### Computed mean nearest-neighbour distance and layer spacing of sheets that contain boron

This table holds calculated mean nearest-neighbour distance and layer spacing for 6 sheets that contain boron. The calculations used rev-vdW-DF2 and were run in Quantum ESPRESSO.

```
crystal                          form  mean nearest-neighbour distance (Å)  layer spacing (Å)
NbBSe                        2 layers                                2.301              9.979
BSb               parallel, Sb over B                                2.213              3.105
BAs                          4 layers                                1.958              3.736
BP       turned 180°, B over a hollow                                1.853              3.857
B2TeC                        2 layers                                1.803              6.330
BN                           3 layers                                1.450              3.328
```

Knowing the mean nearest-neighbour distance of a crystal in this set says little about its layer spacing. Of the crystals in the table, NbBSe has the largest layer spacing, at 9.979 Å, and BSb has the smallest layer spacing, at 3.105 Å.